Below are the work function and density of states near the Fermi level of 13 films with (110) faces. Each value was computed with PBE in VASP. The structures were not relaxed with the method used here but were obtained earlier with PBEsol.

```
crystal       crystal structure                     film  work function (eV)  DOS within 0.2 eV of the Fermi level (states/eV per atom)
TaAl(110)                P4/mmm                    6.0 Å                4.12                                                       0.69
AlRu(110)             CsCl type                    8.4 Å                4.67                                                       0.86
Hf2Au(110)               I4/mmm                   11.3 Å                3.86                                                       1.10
ScRu(110)             CsCl type                    9.0 Å                3.99                                                       0.97
Al2CoAg(110)             P4/mmm                    8.0 Å                4.68                                                       0.50
TaC(110)              rock salt                    6.3 Å                4.18                                                       0.35
Ta(110)                       –  14 Å, Ta at the surface                4.74                                                       1.24
V(110)                      bcc                    8.4 Å                4.81                                                       1.58
Sn(110)                I4_1/amd                   10.3 Å                4.18                                                       0.62
NbO(110)                  Pm-3m                   16.8 Å                3.28                                                       0.51
AlIr(110)                     –  11 Å, Al at the surface                5.04                                                       0.32
Fe(110)                     bcc                   13.8 Å                4.80                                                       1.05
Ni2AuSn(110)            Heusler                    8.6 Å                4.74                                                       0.63
```

The work function is largest for AlIr(110) (5.04 eV) and smallest for NbO(110) (3.28 eV). The table shows no clear relation between density of states near the Fermi level and work function.